### Crystals of three elements: minimum direct gap, effective hole mass and effective electron mass

For this report I calculated the minimum direct gap, effective hole mass and effective electron mass of 7 crystals of three elements, using SCAN+rVV10 in VASP, and the results are gathered in the table below. Prior to the calculations reported here, each structure was relaxed with r2SCAN. It should be said that the mean atomic mass is taken from the formula and is not an output of the calculations.

```
crystal                mean atomic mass (u)  minimum direct gap (eV)  hole mass (mₑ)  electron mass (mₑ)
ScIn3C3 (P6_3/mmc)                    60.78                     0.54           0.187                 0.1
YCuTe2 (I-42d)                       101.91                     1.42           1.874                 1.3
TiRhAs (half-Heusler)                 75.23                     1.67           0.530                 0.6
ScGa3C3 (P6_3/mmc)                    41.45                     1.80           0.360                 0.5
SnSiO4 (P312)                         35.13                     2.52           1.575                 0.6
ZrIn2F6 (C2/m)                        48.32                     3.36           0.960                 2.2
Mg4ZnO5 (I4/mmm)                      24.26                     4.40           0.838                 0.4
```

Broadly speaking, the minimum direct gap falls as the mean atomic mass rises, though there are some exceptions. YCuTe2 goes against this. Its mean atomic mass is higher than that of ScIn3C3 (101.91 u against 60.78 u), yet its minimum direct gap is larger (1.42 eV against 0.54 eV). The minimum direct gap is largest for Mg4ZnO5, at 4.40 eV, and smallest for ScIn3C3, at 0.54 eV.